Below are 12 point defects in crystals that contain tantalum with their distance to the site's neighbours and density of states near the Fermi level. The values were calculated with PBEsol, using VASP.

```
crystal,crystal structure,defect,mean distance to neighbours (Å),DOS within 0.4 eV of the Fermi level (states/eV per atom)
TaAlOs2,Heusler,"Ga-doped, cell of 32 atoms",2.6846,0.069
Ta2NbN3,Amm2,6.67% O,2.2433,0.098
TaSn3Se8,–,"Sb-doped, sheet, cell of 24 atoms",2.8012,0.185
Ta3AlC2,P6_3/mmc,5.56% W,2.1899,0.225
ZrTaC2,P-3m1,"Hf-doped, cell of 36 atoms",2.2945,0.251
Ta2W3C2N3,P3m1,11.1% H,2.2112,0.261
TaNbCN,R3m,25% O,2.3270,0.323
TaNbC,P2/m,"O-doped, cell of 24 atoms",2.2064,0.377
Hf3Ti4TaSi8,Pm,6.25% Al,2.6414,0.395
TaNbN,Cm,16.7% S,2.3281,0.490
TaNbCo3Ru3,P-4m2,16.7% Ir,2.6626,1.044
TiTa3Mo4,Cmm2,25% Hf,3.0606,1.055
```

Of the crystals in the table, TiTa3Mo4 with 25% Hf has the largest distance to the site's neighbours, 3.0606 Å, and Ta3AlC2 with 5.56% W the smallest distance to the site's neighbours, 2.1899 Å. The distance to the site's neighbours does not follow the density of states near the Fermi level in any clear way in this set. The mean distance to the site's neighbours is 2.2458 Å for the 5 crystals that contain carbon and 2.6317 Å for the remainder.